The values in the table were obtained from PBE calculations in VASP and cover the maximum atomic spin moments of 9 crystals that contain tantalum. The crystal structures had been relaxed beforehand with PBEsol. Unlike the other columns, the mean atomic mass did not come from the calculations. It followed directly from the formula.

| crystal | structure | mean atomic mass (u) | max. spin moment of an atom (μB) |
|---|---|---|---|
| TaNbCo4 | P-6m2 | 85 | 0.50 |
| Ti2TaVSe8 | Cmm2 | 80 | 1.29 |
| TaFePb2O6 | P4/mmm | 75 | 3.31 |
| TaFePb2O6 | Fm-3m | 75 | 4.01 |
| TiTa3O8 | P2/m | 60 | 0.48 |
| Zr2TaVC2N2 | Pm | 58 | 0.35 |
| TaRuO4 | P2_1/c | 58 | 0.68 |
| TaMoO4 | P2_1/c | 57 | 2.36 |
| Li2TaVGa2S8 | C2/m | 46 | 1.56 |

No clear connection between the maximum atomic spin moment and the mean atomic mass was found in this set. Of the crystals in the table, TaFePb2O6 (Fm-3m) had the largest maximum atomic spin moment, at 4.01 μB, and Zr2TaVC2N2 the smallest maximum atomic spin moment, at 0.35 μB.